Crystals of space group P6_3/mmc: formation energy and mean nearest-neighbour distance

Table entries give the formation energy and mean nearest-neighbour distance for 11 crystals of space group P6_3/mmc. These values come from PET-OMat-S calculations carried out in UPET 0.3.1.

```
crystal    formation energy (eV/atom)  mean nearest-neighbour distance (Å)
SnP                            0.0477                               2.7105
Ac3Si                         -0.0547                               3.4481
Ru3W                          -0.0692                               2.6951
Nb2FeCo3                      -0.1501                               2.5081
LiZn3                         -0.1735                               2.6988
Na2MgSn                       -0.2114                               3.1281
WN2                           -0.3311                               1.6435
Nb2InC                        -0.4475                               2.4142
NdAl3NiPd                     -0.7149                               2.6789
Ti2InN                        -1.1096                               2.3260
AlN                           -1.3520                               1.9130
```

Where the formation energy is higher, the mean nearest-neighbour distance is mostly larger too. Ru3W and Na2MgSn run against this tendency. Ru3W has the higher formation energy (-0.0692 eV/atom against -0.2114 eV/atom), yet its mean nearest-neighbour distance is smaller (2.6951 Å against 3.1281 Å).

WN2 and NdAl3NiPd form a second exception. WN2 has the higher formation energy of the two, at -0.3311 eV/atom against -0.7149 eV/atom. Its mean nearest-neighbour distance, however, is smaller than that of NdAl3NiPd, at 1.6435 Å against 2.6789 Å. The formation energy ranges from -1.3520 eV/atom for AlN to 0.0477 eV/atom for SnP.